I ran PBEsol calculations in VASP 6.6.1 for 15 crystals that contain copper, and the table collects the resulting density of states near the Fermi level, formation energy and mean nearest-neighbour distance.

<table>
<tr><th>crystal</th><th>DOS within 0.2 eV of the Fermi level (states/eV per atom)</th><th>formation energy (eV/atom)</th><th>mean nearest-neighbour distance (Å)</th></tr>
<tr><td>CrCuSe2 (R3m)</td><td>0.17</td><td>−0.33</td><td>2.385</td></tr>
<tr><td>SrCu3AuSb2 (R3m)</td><td>0.29</td><td>−0.26</td><td>2.723</td></tr>
<tr><td>SrCu2Sb2 (P4/nmm)</td><td>0.31</td><td>−0.46</td><td>2.756</td></tr>
<tr><td>InCu4Ag (P-6m2)</td><td>0.31</td><td>0.12</td><td>2.519</td></tr>
<tr><td>AlGaCu (Pmmm)</td><td>0.32</td><td>−0.01</td><td>2.489</td></tr>
<tr><td>AlCo2CuO4 (C2/m)</td><td>0.34</td><td>−1.10</td><td>1.875</td></tr>
<tr><td>Cu3Pt (R-3m)</td><td>0.34</td><td>−0.06</td><td>2.535</td></tr>
<tr><td>Mg2CdCu3Sb4 (P-42m)</td><td>0.40</td><td>0.06</td><td>2.671</td></tr>
<tr><td>CuAgSn3 (P3m1)</td><td>0.41</td><td>0.06</td><td>2.761</td></tr>
<tr><td>TiTaCu6 (Pmm2)</td><td>0.48</td><td>−0.01</td><td>2.518</td></tr>
<tr><td>TaCu6W (P4/mmm)</td><td>0.57</td><td>0.33</td><td>2.576</td></tr>
<tr><td>MgCuO2 (R-3m)</td><td>0.77</td><td>−1.57</td><td>2.097</td></tr>
<tr><td>Cu2PtRh (R3m)</td><td>1.06</td><td>0.01</td><td>2.556</td></tr>
<tr><td>LiCuO2 (P3m1)</td><td>1.11</td><td>−1.01</td><td>1.927</td></tr>
<tr><td>NiCu (C2)</td><td>1.12</td><td>0.03</td><td>2.459</td></tr>
</table>

The densities of states near the Fermi level range from 0.17 states/eV per atom for CrCuSe2 up to 1.12 states/eV per atom for NiCu. In this table I find no clear connection between the density of states near the Fermi level and the mean nearest-neighbour distance.